## Notes on maximum atomic spin moment and degree of spin polarisation near the Fermi level of crystals of three elements

I ran PW91 calculations in VASP for 11 crystals of three elements and collected their maximum atomic spin moment and degree of spin polarisation near the Fermi level in the table below. I did not relax the structures with the method used for these numbers. They were relaxed with PBEsol first.

| crystal | max. spin moment of an atom (μB) | degree of spin polarisation (%) |
|---|---|---|
| CaIrO3 (Cmcm) | 0.28 | 6.9 |
| RuWO5 (I4mm) | 0.57 | 10.6 |
| Ir2Pb2O5 (P4/mmm) | 0.68 | 14.3 |
| Rh2Pb2O5 (P4/mmm) | 0.73 | 22.6 |
| V2Cu3Ir3 (P-4m2) | 0.73 | 29.4 |
| Co3Au3Sb2 (P4mm) | 1.41 | 41.2 |
| Co3Ag3Sb2 (P4mm) | 1.48 | 48.9 |
| CoCu2Ag (P2) | 1.50 | 60.4 |
| V2SeO2 (I4/mmm) | 1.75 | 49.6 |
| In6FeMo (C2/m) | 2.38 | 46.8 |
| LiMnBi2 (P4/nmm) | 3.22 | 22.9 |

LiMnBi2 has the largest maximum atomic spin moment in the table, 3.22 μB, and CaIrO3 has the smallest maximum atomic spin moment, 0.28 μB. Sorting by maximum atomic spin moment roughly sorts by degree of spin polarisation near the Fermi level too, since larger maximum atomic spin moments tend to come with higher degrees of spin polarisation near the Fermi level. I note LiMnBi2 against Co3Ag3Sb2 as an exception: the maximum atomic spin moment is 3.22 μB vs. 1.48 μB, so the maximum atomic spin moment of LiMnBi2 is larger, while its degree of spin polarisation near the Fermi level, 22.9 %, is lower than the 48.9 % I get for Co3Ag3Sb2. I see the same break in the pattern for In6FeMo compared with CoCu2Ag. In6FeMo has a larger maximum atomic spin moment, 2.38 μB to 1.50 μB, while its degree of spin polarisation near the Fermi level (46.8 %) is lower than that of CoCu2Ag (60.4 %). Among the entries, 3 crystals contain iridium. Their mean maximum atomic spin moment is 0.56 μB, while the others average 1.63 μB.